## Point defects in crystals that contain phosphorus and their calculated maximum shift of a host atom and defect formation energy

We calculated the maximum shift of a host atom and defect formation energy of 10 point defects in crystals that contain phosphorus using SevenNet-0+D3(BJ) as implemented in SevenNet, and the results are collected in the following table.

| crystal | crystal structure | defect | max. shift of a host atom (Å) | defect formation energy (eV) |
|---|---|---|---|---|
| GaAlP2 | P-4m2 | P-on-Al antisite, cell of 32 atoms | 0.040 | 1.6 |
| Al5As3P2 | R3m | O interstitial, cell of 41 atoms | 0.427 | -1.3 |
| Al2Ga4InP7 | R3m | In-on-P antisite (site 3 of 7), cell of 42 atoms | 0.254 | 2.6 |
| AlGa10InAs2P10 | P1 | P vacancy (site 6 of 10), cell of 23 atoms | 0.416 | 1.5 |
| Al2SbP | R3m | P vacancy, cell of 27 atoms | 1.505 | 2.5 |
| Al6P5N | P31m | Al vacancy (site 1 of 3), cell of 35 atoms | 0.325 | 2.8 |
| AlGaIn2AsP3 | Amm2 | Al-on-In antisite, cell of 32 atoms | 0.153 | -0.8 |
| Ga3In2P3S3 | Pmm2 | S vacancy (2-fold site), cell of 32 atoms | 0.529 | 1.0 |
| BPO4 | I-4 | B vacancy, cell of 29 atoms | 0.212 | 10.9 |
| SiP2 | Pbam | Si vacancy (site 1 of 2), cell of 47 atoms | 1.259 | 1.2 |

Within this table, the defect formation energy and the maximum shift of a host atom show no clear relation to each other. All defects are neutral, and their energies refer to atoms exchanged with the pure elements.